# A table of calculated Fermi velocity and density of states near the Fermi level for crystals that contain nitrogen

Using VASP and optB86b-vdW, we determined the Fermi velocity and density of states near the Fermi level of 8 crystals that contain nitrogen. The table summarizes these results. The geometries were taken from an earlier relaxation with PBE. The column for mean atomic mass followed from the composition alone and did not depend on the calculations.

```
crystal,structure,mean Fermi velocity (×10⁵ m/s),mean atomic mass (u),DOS within 0.2 eV of the Fermi level (states/eV per atom)
AlWN2,P3m1,2.368,59.71,0.692
ZrWN2,P-3m1,3.751,75.77,0.293
ZrRuN2,P-3m1,2.150,55.08,0.702
Nb2CN,Imm2,3.340,52.96,0.529
ZrAlN2,P-3m1,6.844,36.55,0.250
Ti2CN,R-3m,5.836,30.44,0.340
TiNbCN,R3m,6.113,41.70,0.357
ZrMoN2,P-3m1,3.506,53.80,0.331
```

The calculations placed ZrAlN2 at the top of the range in Fermi velocity, with 6.844 ×10⁵ m/s, and ZrRuN2 at the bottom, with 2.150 ×10⁵ m/s. In general, a higher Fermi velocity went together with a lower density of states near the Fermi level, although not in every case. The comparison of TiNbCN with ZrWN2 ran counter to this: a Fermi velocity of 6.113 ×10⁵ m/s against 3.751 ×10⁵ m/s came with a density of states near the Fermi level of 0.357 states/eV per atom against 0.293 states/eV per atom, so the density of states near the Fermi level of TiNbCN was higher.